Below are formation energy, density and lattice parameter a of 8 crystals with the rock-salt structure that contain antimony. The values come from MACE-MPA-0 calculations run in MACE.

```
crystal	formation energy (eV/atom)	density (g/cm³)	a (Å)
GeSb	0.135	6.572	5.8135
BiSb	0.024	8.444	6.3839
NiSb	0.008	8.111	5.2868
SnSb	0.000	6.805	6.1686
PdSb	-0.253	8.824	5.5586
ThSb	-0.915	9.074	6.3742
ScSb	-0.939	5.415	5.8916
LaSb	-1.282	6.123	6.5636
```

In this set, density does not follow formation energy in any clear way.